Computed Young's modulus, formation energy, volume per atom and lattice parameter c across crystals of space group P3m1 that contain hydrogen

This table holds calculated Young's modulus, formation energy, volume per atom and lattice parameter c for 6 crystals of space group P3m1 that contain hydrogen. The method was PBEsol, and the program was GPAW.

<table>
<tr><th>crystal</th><th>Young's modulus (GPa)</th><th>formation energy (eV/atom)</th><th>volume per atom (Å³)</th><th>c (Å)</th></tr>
<tr><td>BaGaGeH</td><td>91</td><td>−0.540</td><td>20.67</td><td>5.097</td></tr>
<tr><td>SrAlSnH</td><td>81</td><td>−0.486</td><td>21.54</td><td>4.968</td></tr>
<tr><td>SrAlGeH</td><td>99</td><td>−0.536</td><td>18.84</td><td>4.842</td></tr>
<tr><td>CsTiTlH6</td><td>28</td><td>0.038</td><td>14.58</td><td>5.235</td></tr>
<tr><td>SrGaGeH</td><td>99</td><td>−0.520</td><td>18.76</td><td>4.887</td></tr>
<tr><td>SrAlSiH</td><td>102</td><td>−0.468</td><td>18.47</td><td>4.810</td></tr>
</table>

A larger lattice parameter c usually goes with a lower Young's modulus in this table. Not all pairs follow the trend. BaGaGeH has a larger lattice parameter c than SrAlSnH (5.097 Å vs. 4.968 Å). Its Young's modulus is higher, though: 91 GPa vs. 81 GPa.

Only one element is swapped, moving down its group. The Young's modulus goes down step by step: SrAlSiH 102 GPa, SrAlGeH 99 GPa, SrAlSnH 81 GPa. Of all entries, SrAlSiH shows the highest Young's modulus, 102 GPa. At the other end is CsTiTlH6, with 28 GPa. Mean Young's modulus: 96 GPa for the 3 crystals that contain germanium, 70 GPa for the others.